In this exercise we look at 9 point defects in crystals that contain germanium. For each one, the density of states near the Fermi level, outward shift of the neighbours, maximum shift of a host atom and defect formation energy were calculated with rev-vdW-DF2, using CP2K.

| crystal | crystal structure | defect | DOS within 0.4 eV of the Fermi level (states/eV per atom) | mean outward shift of neighbours (Å) | max. shift of a host atom (Å) | defect formation energy (eV) |
|---|---|---|---|---|---|---|
| NbW2Si5Ge | Cm | Ge-on-W antisite (next to 2 Ge and 8 Si), cell of 27 atoms | 0.3 | 0.104 | 0.2 | 4.067 |
| LaAlGe | P-6m2 | La vacancy, cell of 23 atoms | 0.4 | -0.130 | 0.4 | 3.671 |
| W4Si5Ge3 | Amm2 | W vacancy (next to 6 Ge and 4 Si), cell of 23 atoms | 0.3 | -0.040 | 0.1 | 2.189 |
| GeSn | P3m1 | Sn vacancy (site 2 of 4), cell of 31 atoms | 0.3 | -0.525 | 0.5 | 1.703 |
| SiGeSn2 | P3m1 | Ge vacancy (next to 4 Si), cell of 31 atoms | 0.2 | -0.666 | 2.4 | 1.462 |
| Ge | R-3 | Ge vacancy (site 1 of 2), cell of 31 atoms | 0.3 | -0.104 | 0.7 | 1.110 |
| Si5Ge2SnC4 | Cm | Ge vacancy (next to 4 Si), cell of 23 atoms | 0.1 | -0.280 | 0.8 | 0.229 |
| PtGeSb2Te5 | P3m1 | Ge vacancy, cell of 35 atoms | 0.5 | -0.028 | 0.4 | -0.276 |
| Si2Ge5C | P3m1 | C vacancy, cell of 31 atoms | 0.2 | -0.230 | 1.5 | -2.271 |

Here the two properties run against each other: where the outward shift of the neighbours is larger, the maximum shift of a host atom is usually smaller. A departure from this is found for the C vacancy in Si2Ge5C and the Sn vacancy in GeSn. Although the outward shift of the neighbours of the C vacancy in Si2Ge5C is larger (-0.230 Å versus -0.525 Å), its maximum shift of a host atom is larger (1.5 Å versus 0.5 Å). Splitting the table helps here. The 3 crystals that contain tin average -0.490 Å in outward shift of the neighbours, while the rest average -0.071 Å.